## Computed volume per atom and density for a set of crystals of space group P-4m2

The table lists the volume per atom and density of 14 crystals of space group P-4m2, calculated with PBE in VASP. The mean atomic mass is not a calculated result. It follows from the chemical formula.

| crystal | mean atomic mass (u) | volume per atom (Å³) | density (g/cm³) |
|---|---|---|---|
| TaPt2Ge3 | 131.50 | 19.0 | 11.52 |
| Zr2PdS3 | 64.17 | 17.1 | 6.23 |
| Sc2BSb3 | 77.67 | 20.8 | 6.19 |
| B4Sb3P | 54.94 | 16.6 | 5.50 |
| BeGeSb2 | 81.29 | 26.4 | 5.10 |
| MgCd3Te4 | 108.99 | 35.9 | 5.04 |
| Cd3Te2 | 118.49 | 41.3 | 4.77 |
| Al2BiP | 73.48 | 26.3 | 4.64 |
| CoH4 | 12.59 | 4.7 | 4.46 |
| GaAl3As4 | 56.29 | 23.6 | 3.96 |
| AlGa3P4 | 45.01 | 20.9 | 3.58 |
| BSi2N | 20.25 | 11.1 | 3.03 |
| Si2N | 23.39 | 13.5 | 2.88 |
| ScSi5 | 30.90 | 22.7 | 2.26 |

The volume per atom ranges from 4.7 Å³ for CoH4 to 41.3 Å³ for Cd3Te2. A larger volume per atom mostly goes with a higher mean atomic mass in these crystals. A deviation: Al2BiP has volume per atom 26.3 Å³ and mean atomic mass 73.48 u, while TaPt2Ge3 has volume per atom 19.0 Å³ and mean atomic mass 131.50 u. Although the volume per atom of Al2BiP is larger, its mean atomic mass is lower.

Volumes calculated with PBE are usually slightly larger than measured ones. The densities are correspondingly slightly too low.